Selected films that contain nitrogen and their calculated density of states near the Fermi level and work function

For 6 films that contain nitrogen, the density of states near the Fermi level and work function given here were obtained from calculations with vdW-DF-cx, performed in SIESTA. The calculations rest on crystal structures obtained beforehand by relaxation with PBE.

| crystal | crystal structure | film | DOS within 0.2 eV of the Fermi level (states/eV per atom) | work function (eV) |
|---|---|---|---|---|
| Zr2HfCN2(001) | Immm | 19.6 Å | 0.284 | 2.143 |
| Hf5CN4(110) | I4/m | 20.4 Å | 0.276 | 2.292 |
| NbN(11-20) | NiAs type | 6.0 Å | 0.691 | 3.653 |
| MoN(11-20) | P6_3/mmc | 4.3 Å | 0.457 | 4.027 |
| TiMoN2(10-10) | P-3m1 | 7.4 Å | 0.597 | 4.134 |
| CoN(110) | zinc blende | 6.0 Å | 0.779 | 5.069 |

The table shows a tendency for the work function to increase along with the density of states near the Fermi level, such that crystals with a higher density of states near the Fermi level mostly have a larger work function. One deviation concerns Zr2HfCN2(001) and Hf5CN4(110). The density of states near the Fermi level is higher for Zr2HfCN2(001), at 0.284 states/eV per atom against 0.276 states/eV per atom, but the work function of Zr2HfCN2(001), 2.143 eV, is smaller than that of Hf5CN4(110), 2.292 eV. The work function ranges from 2.143 eV for Zr2HfCN2(001) to 5.069 eV for CoN(110).